**Change in volume per atom and distance to the site's neighbours of point defects in crystals that contain tin**

This entry holds the change in volume per atom and distance to the site's neighbours of 9 point defects in crystals that contain tin, as calculated with SevenNet-l3i5 in SevenNet.

| crystal | crystal structure | defect | change in volume (%) | mean distance to neighbours (Å) |
|---|---|---|---|---|
| Ba2TaSnO6 | P4/mmm | In-doped, cell of 40 atoms | -0.330 | 2.177 |
| Si2GeSn | P3m1 | 25% Mg | 0.297 | 2.607 |
| CaSnO3 | cubic perovskite | Sc-doped, cell of 40 atoms | -0.180 | 2.766 |
| Si4Ge5Sn | I-4m2 | 25% Al | 2.357 | 2.519 |
| Si5Ge6Sn | Pmm2 | Al-doped, cell of 24 atoms | 1.162 | 2.510 |
| Zn3Al2SnO8 | Cm | Si-doped, cell of 28 atoms | -0.537 | 1.779 |
| GeSn | Imm2 | 20% As | 2.401 | 2.754 |
| Si3Ge3SnC | Cm | In-doped, cell of 32 atoms | -0.471 | 2.262 |
| Si8GeSn3 | P31m | 4.17% Sb | 1.524 | 2.739 |

In most pairs of crystals, the one with the larger change in volume per atom also has the larger distance to the site's neighbours. For Si4Ge5Sn with 25% Al and Sc-doped CaSnO3 the order is different: Si4Ge5Sn with 25% Al has the larger change in volume per atom (2.357 % versus -0.180 %), while its distance to the site's neighbours (2.519 Å) is smaller than that of Sc-doped CaSnO3 (2.766 Å). The change in volume per atom is largest for GeSn with 20% As, with 2.401 %, and smallest for Si-doped Zn3Al2SnO8, with -0.537 %. Averaged over the 6 crystals that contain germanium, the change in volume per atom is 1.212 %. For the rest it is -0.349 %.